For 11 boron-doped crystals, we collect here the distance to the site's neighbours and change in volume per atom as obtained from PET-OMAD-S calculations carried out in UPET.

```
crystal	crystal structure	defect	mean distance to neighbours (Å)	change in volume (%)
SiSn	R3m	B-doped, cell of 30 atoms	2.30	-2.8
Cu2HgSiTe4	I-42m	B-doped, cell of 32 atoms	2.30	-2.6
TaC	I4/mmm	B-doped, −1.6% biaxial strain in the (001) plane, cell of 32 atoms	2.21	0.2
Ta2NbC3	I4/mmm	B-doped, cell of 30 atoms	2.24	0.5
TiVRuC	P-3m1	B-doped, cell of 32 atoms	2.12	0.6
Ti2TaWN4	P3m1	B-doped, cell of 32 atoms	2.19	1.0
C	I4/mmm	B-doped, cell of 32 atoms	1.60	1.1
Si6GeC5	P31m	B-doped, cell of 36 atoms	1.94	1.1
Si3GeC4	P3m1	B-doped, cell of 32 atoms	1.93	1.4
Si4SnC5	R3m	B-doped, cell of 30 atoms	1.96	1.4
CaN2	I4/mmm	B-doped, cell of 24 atoms	1.31	1.9
```

Crystals with a larger change in volume per atom tend to have a smaller distance to the site's neighbours. An example of an exception is provided by B-doped Si4SnC5 and B-doped C. The change in volume per atom is larger for B-doped Si4SnC5 (1.4 %) than for B-doped C (1.1 %), but the distance to the site's neighbours is larger for B-doped Si4SnC5, at 1.96 Å against 1.60 Å. The 7 crystals that contain carbon have a mean change in volume per atom of 0.9 %, compared with -0.6 % for the rest. The largest change in volume per atom in the table belongs to B-doped CaN2 (1.9 %), and the smallest to B-doped SiSn (-2.8 %).